The table contains 10 crystals of space group P1 that contain sulfur together with their lattice parameter b and lattice parameter a, which were calculated with PBE+D3(BJ) in GPAW. The mean atomic mass in the table was not a result of the calculations but followed directly from the formula of each crystal.

```json
[
  {"crystal": "Mo3Se2S4", "b (Å)": 5.528, "a (Å)": 5.53, "mean atomic mass (u)": 63.78},
  {"crystal": "NbWMoS6", "b (Å)": 5.562, "a (Å)": 5.56, "mean atomic mass (u)": 62.78},
  {"crystal": "Si2Se3S", "b (Å)": 5.755, "a (Å)": 5.70, "mean atomic mass (u)": 54.19},
  {"crystal": "ZrSn3Se3S5", "b (Å)": 7.431, "a (Å)": 5.89, "mean atomic mass (u)": 70.38},
  {"crystal": "ZnCdAsPS6", "b (Å)": 6.121, "a (Å)": 6.12, "mean atomic mass (u)": 47.60},
  {"crystal": "Se2S7", "b (Å)": 6.247, "a (Å)": 6.15, "mean atomic mass (u)": 42.48},
  {"crystal": "TaNbW2S8", "b (Å)": 6.463, "a (Å)": 6.19, "mean atomic mass (u)": 74.83},
  {"crystal": "Se5S4", "b (Å)": 6.358, "a (Å)": 6.31, "mean atomic mass (u)": 58.12},
  {"crystal": "Se8S", "b (Å)": 6.489, "a (Å)": 6.46, "mean atomic mass (u)": 73.76},
  {"crystal": "SnSeS", "b (Å)": 6.491, "a (Å)": 6.49, "mean atomic mass (u)": 76.58}
]
```

SnSeS had the largest lattice parameter a of all the crystals, 6.49 Å, whereas the lattice parameter a of Mo3Se2S4 was the smallest, 5.53 Å. Crystals with a larger lattice parameter b tended to have a larger lattice parameter a as well. An exception to this was ZrSn3Se3S5: its lattice parameter b (7.431 Å) was larger than that of Se5S4 (6.358 Å), but its lattice parameter a (5.89 Å) was smaller than that of Se5S4 (6.31 Å).

Calculations like these said nothing about whether the crystals can all be made. Some of them have never been more than paper structures.